Table of mean nearest-neighbour distance and surface energy for films that contain cadmium

The table below lists mean nearest-neighbour distance and surface energy for 7 films that contain cadmium. All values were calculated with SevenNet-l3i5 in SevenNet.

```
crystal,crystal structure,film,mean nearest-neighbour distance (Å),surface energy (J/m²)
Cd4Se3S(010),Cm,8.7 Å,2.5800,0.246
HgCdTe2(11-20),P3m1,9.2 Å,2.8183,0.098
AlInCdO4(11-20),R3m,6.6 Å,1.9797,0.766
Cd2SnO4(010),Pbam,10.0 Å,2.1308,0.756
ZnCdTe2(11-20),P3m1,6.7 Å,2.6836,0.164
CdHgS2(11-20),P3m1,8.4 Å,2.5158,0.214
ZnCdO2(100),Pmn2_1,5.1 Å,1.9879,0.740
```

AlInCdO4(11-20) comes out with the highest surface energy, 0.766 J/m². At the other end is HgCdTe2(11-20), with 0.098 J/m². Surface energy and mean nearest-neighbour distance mostly move in opposite directions. Where the surface energy is higher, the mean nearest-neighbour distance is usually smaller. Against this, Cd4Se3S(010) has a higher surface energy than CdHgS2(11-20) (0.246 J/m² against 0.214 J/m²). Its mean nearest-neighbour distance, 2.5800 Å, is larger than that of CdHgS2(11-20), 2.5158 Å.